Crystals that contain indium: volume per atom and density

The following table collects calculated volume per atom and density for 6 crystals that contain indium. We obtain them with MACE-MPA-0 in MACE 0.3.16. The mean atomic mass in the table follows from the formula rather than from the calculations.

```
crystal             mean atomic mass (u)  volume per atom (Å³)  density (g/cm³)
AlGa2InO6 (Cm)                        38                11.490            5.452
TaInSe2 (P-6m2)                      113                24.202            7.782
In6Sb2As3P (P3m1)                     99                24.818            6.625
SrIn2P2 (P6_3/mmc)                    76                26.914            4.679
Ga2In3As5 (R3m)                       86                27.433            5.197
AlIn3Sb4 (P3m1)                      107                34.499            5.165
```

The volume per atom and the density tend to move in opposite directions: a larger volume per atom usually comes with a lower density. Compare TaInSe2 with AlGa2InO6: the volume per atom is 24.202 Å³ for TaInSe2 and 11.490 Å³ for AlGa2InO6, while the density is 7.782 g/cm³ and 5.452 g/cm³. So the crystal with the larger volume per atom here has the higher density. TaInSe2 takes up more volume per atom than AlGa2InO6, yet it is the denser of the two. The reason lies in the mean atomic mass, which is 113 u for TaInSe2 and 38 u for AlGa2InO6. The volume per atom ranges from 11.490 Å³ for AlGa2InO6 to 34.499 Å³ for AlIn3Sb4.